This table gives calculated values, not measured ones: the maximum atomic spin moment and volume per atom of 7 crystals of space group Pmmm, obtained with PBE in the unnamed code. The mean atomic mass column derives from the formula of each crystal, not from the calculations.

```
crystal        mean atomic mass (u)  max. spin moment of an atom (μB)  volume per atom (Å³)
Cr3FeC4                        32.5                               1.6                   8.5
MnCoNiPd                       69.7                               3.4                  12.7
FePt3                         160.3                               3.2                  14.9
MnFe2Ni5                       57.5                               3.2                  11.5
HfTi2VSe8                      79.7                               1.3                  23.6
Mn2PdPt                       102.8                               3.7                  14.7
FeCoNi2Pd2Pt2                 104.4                               3.2                  13.5
```

A higher mean atomic mass tends to go with a larger volume per atom in this table. FeCoNi2Pd2Pt2 departs from this tendency: its mean atomic mass is higher than that of HfTi2VSe8 (104.4 u against 79.7 u), yet its volume per atom is smaller (13.5 Å³ against 23.6 Å³).

The largest volume per atom belongs to HfTi2VSe8 (23.6 Å³), the smallest to Cr3FeC4 (8.5 Å³). The 4 crystals that contain iron have a mean volume per atom of 12.1 Å³, the others a mean of 17.0 Å³. Volumes from PBE tend to come out slightly above measured values, which makes the densities slightly too low.